Listed below are 10 crystals of space group Pm-3m together with their Poisson's ratio, Grüneisen parameter and Young's modulus, as calculated with PET-OMAD-S in UPET.

```
crystal   Poisson's ratio  Grüneisen parameter at 300 K  Young's modulus (GPa)
CaB6                 0.28                         1.161                 188.01
Ca3PbS4              0.25                         1.450                  86.92
Sc3TlB               0.23                         1.057                 120.56
Mg8Ge3Sn             0.23                         1.481                  77.55
La4SeS3              0.37                         3.051                  78.04
La4As3P              0.40                         0.940                  48.28
ZrNb3C4              0.26                         1.878                 378.35
Ca3CdF8              0.32                         1.916                 100.12
KNa3Cl4              0.26                         1.870                  33.09
Sc4SeS3              0.28                         1.627                 138.00
```

The Grüneisen parameter spans a range from 0.940 for La4As3P to 3.051 for La4SeS3. In this table, the Grüneisen parameter and the Poisson's ratio show no clear relation to each other.